Below are 11 crystals of space group Pm-3m that contain carbon with their longitudinal speed of sound, elastic constant C11, transverse speed of sound and lattice parameter a. All values were calculated with MACE-MPA-0 using MACE 0.3.16.

| crystal | longitudinal speed of sound (km/s) | C11 (GPa) | transverse speed of sound (km/s) | a (Å) |
|---|---|---|---|---|
| La3InC | 3.71 | 89.8 | 2.11 | 5.175 |
| Ni3PbC | 4.43 | 231.9 | 1.97 | 3.946 |
| Ti3AuC | 5.80 | 296.7 | 3.00 | 4.155 |
| Ti3InC | 6.15 | 210.3 | 3.59 | 4.228 |
| ScCo3C | 6.22 | 308.3 | 3.27 | 3.791 |
| ZnCo3C | 6.32 | 369.1 | 3.36 | 3.735 |
| Hf3TaC4 | 6.82 | 634.4 | 4.14 | 4.599 |
| GaFe3C | 6.88 | 402.5 | 3.71 | 3.780 |
| Cr4CN3 | 7.27 | 448.2 | 3.91 | 4.034 |
| AlFe3C | 7.56 | 400.7 | 4.26 | 3.746 |
| Zr4C3N | 8.84 | 536.5 | 5.33 | 4.688 |

The largest lattice parameter a in the table belongs to La3InC, at 5.175 Å, and the smallest lattice parameter a belongs to ZnCo3C, at 3.735 Å. For this set, the lattice parameter a and the longitudinal speed of sound look largely unrelated.